**Minimum direct gaps for crystals of space group Fm-3m that contain chlorine**

Calculated values of minimum direct gaps for 13 crystals of space group Fm-3m that contain chlorine follow. Method: PBE0@PBE. Program: GPAW. Geometries come from an earlier relaxation with PBE. The mean atomic mass requires no calculation beyond the formula.

```
crystal     minimum direct gap (eV)  mean atomic mass (u)
Cs2YAuCl6                       4.6                    76
Na2YAuCl6                       4.4                    54
Cs2NaLuCl6                      7.4                    68
Rb2TeCl6                        4.3                    57
Rb2YAuCl6                       4.7                    67
Cs2InAgCl6                      3.2                    70
Cs2NaYCl6                       7.4                    59
YTl2AuCl6                       4.5                    91
Cs2SnCl6                        4.7                    66
Cs2PbCl6                        3.3                    76
Cs2LaAgCl6                      6.7                    73
Cs2NaLaCl6                      7.3                    64
Cs2NaInCl6                      5.1                    62
```

Although Cs2NaLuCl6 and Rb2YAuCl6 are close in mean atomic mass (68 u and 67 u), the minimum direct gap of Cs2NaLuCl6 is 7.4 eV and that of Rb2YAuCl6 is 4.7 eV. No clear relation between the mean atomic mass and the minimum direct gap is seen in this table. The mean minimum direct gap is 6.3 eV among the 5 crystals that contain sodium and 4.5 eV among the others.

The results do not establish that every crystal can be made. Some of them exist only on paper.